## Computed bulk modulus and Poisson's ratio of crystals of space group Amm2 that contain germanium

Collected below are the bulk modulus and Poisson's ratio of 10 crystals of space group Amm2 that contain germanium, obtained from PET-OMat-S calculations carried out with UPET.

| crystal | bulk modulus (GPa) | Poisson's ratio |
|---|---|---|
| TaWSi2Ge2 | 170 | 0.19 |
| NbWSi2Ge2 | 164 | 0.20 |
| WMoSi2Ge2 | 181 | 0.20 |
| VWSi2Ge2 | 166 | 0.20 |
| Si5GeSn2 | 66 | 0.24 |
| ZrSiGe2 | 84 | 0.30 |
| Ti2TaNi2PdGe3 | 162 | 0.32 |
| Cu4Hg2GeSnS8 | 64 | 0.33 |
| Ge3Pb4C | 42 | 0.33 |
| CoPd5Ge3 | 152 | 0.38 |

Crystals with a higher bulk modulus tend to have a lower Poisson's ratio. Counter to this trend, the bulk modulus of Ti2TaNi2PdGe3 (162 GPa) is higher than that of Si5GeSn2 (66 GPa), and yet the Poisson's ratio of Ti2TaNi2PdGe3 (0.32) is higher than that of Si5GeSn2 (0.24). No crystal in the table exceeds WMoSi2Ge2 in bulk modulus (181 GPa), and none falls below Ge3Pb4C (42 GPa). Along VWSi2Ge2 166 GPa, NbWSi2Ge2 164 GPa, TaWSi2Ge2 170 GPa, where only one element changes as one goes down its group, the bulk modulus follows no single direction. The crystals NbWSi2Ge2 and Ti2TaNi2PdGe3 have nearly the same bulk modulus (164 GPa and 162 GPa), yet they differ clearly in Poisson's ratio, with 0.20 and 0.32.